**Crystals of space group Pmma: maximum zone-centre phonon frequency without LO shift and Young's modulus**

To get a feel for how such data can be read, we start from a table of 6 crystals of space group Pmma. Their maximum zone-centre phonon frequency without LO shift and Young's modulus were calculated with EAM in LAMMPS.

| crystal | max. phonon at Γ, no LO shift (cm⁻¹) | Young's modulus (GPa) |
|---|---|---|
| WMo3 | 279 | 342.29 |
| Fe3Co | 320 | 195.89 |
| FeCoNi2 | 311 | 169.68 |
| FeNi2Pt | 290 | 146.85 |
| CoPt | 258 | 144.56 |
| FeNi2Au | 253 | 99.32 |

There is a clear trend between the maximum zone-centre phonon frequency without LO shift and the Young's modulus. On the whole, the crystals with a higher maximum zone-centre phonon frequency without LO shift also show a higher Young's modulus. Not every pair follows the trend, however. FeCoNi2 has a higher maximum zone-centre phonon frequency without LO shift than WMo3, with 311 cm⁻¹ compared with 279 cm⁻¹, but its Young's modulus of 169.68 GPa is lower than the 342.29 GPa of WMo3. Among the crystals listed, 3 contain nickel. Their Young's modulus averages 138.62 GPa, compared with 227.58 GPa for the others.